Calculated density, mean nearest-neighbour distance and band gap for crystals that contain cadmium

The following table gives the density, mean nearest-neighbour distance and band gap for 11 crystals that contain cadmium. The values are results of rev-vdW-DF2 calculations run in Quantum ESPRESSO 7.5.

```json
[
  {"crystal": "Cd4TeSeS2", "structure": "P4mm", "density (g/cm³)": 6.16, "mean nearest-neighbour distance (Å)": 2.653, "band gap (eV)": 0.000},
  {"crystal": "CdSnPbTe4", "structure": "R3m", "density (g/cm³)": 7.18, "mean nearest-neighbour distance (Å)": 3.061, "band gap (eV)": 0.000},
  {"crystal": "BeCdH2F2", "structure": "Cmmm", "density (g/cm³)": 3.59, "mean nearest-neighbour distance (Å)": 1.587, "band gap (eV)": 3.278},
  {"crystal": "CdSnP2S6", "structure": "R3", "density (g/cm³)": 3.50, "mean nearest-neighbour distance (Å)": 2.205, "band gap (eV)": 1.722},
  {"crystal": "Sc4CdTe7", "structure": "P-3m1", "density (g/cm³)": 5.55, "mean nearest-neighbour distance (Å)": 2.896, "band gap (eV)": 0.290},
  {"crystal": "KCdF3", "structure": "cubic perovskite", "density (g/cm³)": 4.01, "mean nearest-neighbour distance (Å)": 2.393, "band gap (eV)": 2.931},
  {"crystal": "ZnCdSeS", "structure": "Amm2", "density (g/cm³)": 5.76, "mean nearest-neighbour distance (Å)": 2.565, "band gap (eV)": 0.000},
  {"crystal": "CdSnS2", "structure": "R3m", "density (g/cm³)": 4.40, "mean nearest-neighbour distance (Å)": 2.555, "band gap (eV)": 0.812},
  {"crystal": "Cd2TeSe", "structure": "P4/nmm", "density (g/cm³)": 7.03, "mean nearest-neighbour distance (Å)": 2.834, "band gap (eV)": 0.000},
  {"crystal": "CdBr2", "structure": "R-3m", "density (g/cm³)": 5.15, "mean nearest-neighbour distance (Å)": 2.801, "band gap (eV)": 2.591},
  {"crystal": "CdGeSe", "structure": "P3m1", "density (g/cm³)": 6.25, "mean nearest-neighbour distance (Å)": 2.793, "band gap (eV)": 0.000}
]
```

- Ordering the crystals by band gap shows that the density mostly runs the other way. Those with a larger band gap usually have a lower density.
- The trend does not hold for all pairs. The band gap of KCdF3 is larger than that of CdSnP2S6 (2.931 eV against 1.722 eV), but its density is higher (4.01 g/cm³ against 3.50 g/cm³).
- The 4 crystals that contain selenium have a mean band gap of 0.000 eV, compared with 1.661 eV for the remaining ones.

Calculations of this kind do not show whether all of these crystals can be made. Some of them exist only on paper.